### Elastic constant C44, bulk modulus and Debye temperature for crystals that contain scandium

This page gathers elastic constant C44, bulk modulus and Debye temperature for 16 crystals that contain scandium. None of these numbers are measured. They come from SevenNet-0 calculations run in SevenNet. The mean atomic mass does not come out of the calculations but follows from the chemical formula.

| crystal | structure | mean atomic mass (u) | C44 (GPa) | bulk modulus (GPa) | elastic Debye temperature (K) |
|---|---|---|---|---|---|
| YScTe2 | R-3m | 97 | 40.1 | 58 | 208.0 |
| ScAg | CsCl type | 76 | 21.8 | 76 | 181.2 |
| ScNiSb | half-Heusler | 75 | 29.7 | 97 | 274.1 |
| Ba2ScTaO6 | P4/mmm | 60 | 83.5 | 140 | 479.9 |
| ScHgF4 | R-3m | 54 | 13.3 | 72 | 189.4 |
| Sc2Os2O7 | Fd-3m | 53 | 66.5 | 207 | 450.7 |
| Sc2SnPbO6 | R3 | 51 | 47.9 | 133 | 403.0 |
| LaLuSc2O6 | P-3m1 | 50 | 72.0 | 151 | 438.5 |
| ScAlIn2O6 | R3 | 40 | 66.8 | 164 | 517.2 |
| ScAlIn2O6 | P-6m2 | 40 | 69.6 | 169 | 495.2 |
| YSc2N3 | P-3m1 | 37 | 105.2 | 190 | 658.2 |
| ScAl2InN4 | P-42m | 34 | 93.4 | 167 | 571.7 |
| ScAl2 | cubic Laves | 33 | 31.8 | 90 | 415.9 |
| ScAl2SbO6 | R3 | 32 | 68.8 | 141 | 589.2 |
| ScTiAl2O6 | R3 | 24 | 81.7 | 185 | 690.8 |
| ScAl3O6 | R3 | 22 | 104.3 | 203 | 820.5 |

If you compare pairs of crystals, the one with the higher bulk modulus mostly also has the higher Debye temperature. Not every pair follows this. For Sc2Os2O7 the bulk modulus is 207 GPa and the Debye temperature is 450.7 K. For ScAl2SbO6 they are 141 GPa and 589.2 K. So the higher bulk modulus here comes with the lower Debye temperature. Compare Sc2Os2O7 and ScAl3O6. Their bulk modulus is close (207 GPa versus 203 GPa), while their Debye temperature is not (450.7 K versus 820.5 K).